Each row gives one of 6 crystals of two elements, with the elastic constant C12, longitudinal speed of sound, Poisson's ratio and formation energy calculated with PBE in SIESTA 5.4.2.

| crystal | C12 (GPa) | longitudinal speed of sound (km/s) | Poisson's ratio | formation energy (eV/atom) |
|---|---|---|---|---|
| GaP (zinc blende) | 49.4 | 5.9 | 0.22 | -0.420 |
| Hf3N4 (Fd-3m) | 171.9 | 5.8 | 0.31 | -1.839 |
| Ir2Sb (antifluorite) | 160.4 | 4.3 | 0.37 | 0.361 |
| Mg3Sb2 (P-3m1) | 37.3 | 4.0 | 0.33 | -0.361 |
| AgPt3 (Cu3Au type) | 173.2 | 3.9 | 0.36 | 0.023 |
| CdTe (wurtzite) | 32.1 | 3.1 | 0.35 | -0.346 |

- A higher Poisson's ratio mostly goes with a higher formation energy.
- Compared with GaP, Hf3N4 has the higher Poisson's ratio (0.31 against 0.22) and still the lower formation energy (-1.839 eV/atom against -0.420 eV/atom).
- The formation energy ranges from -1.839 eV/atom for Hf3N4 to 0.361 eV/atom for Ir2Sb.